The following 9 vanadium-doped crystals are listed with their maximum gap near the Fermi level and change in volume per atom, as calculated with rev-vdW-DF2 in the program VASP 6.6.1.

| crystal | crystal structure | defect | max. gap near the Fermi level (eV) | change in volume (%) |
|---|---|---|---|---|
| CrInCl2O2 | Pmm2 | V-doped, cell of 24 atoms | 0.23 | 0.27 |
| WMoO6 | Pm | V-doped, cell of 32 atoms | 0.99 | -0.58 |
| WMoTeSe3 | P3m1 | V-doped, cell of 24 atoms | 0.58 | -0.60 |
| MoO3 | P2_1/m | V-doped, cell of 32 atoms | 1.29 | -0.70 |
| WMoTe2Se2 | P-6m2 | V-doped, cell of 24 atoms | 0.41 | -0.99 |
| WMoSe2S2 | P-6m2 | V-doped, cell of 24 atoms | 0.64 | -1.15 |
| WMoS4 | P-6m2 | V-doped, cell of 24 atoms | 0.77 | -1.15 |
| MnPS3 | C2/m | V-doped, cell of 30 atoms | 0.81 | -1.26 |
| MoTe2 | P6_3/mmc | V-doped, +1% biaxial strain in the (0001) plane, cell of 24 atoms | 0.45 | -1.75 |

Knowing the maximum gap near the Fermi level of a crystal in this table says little about its change in volume per atom.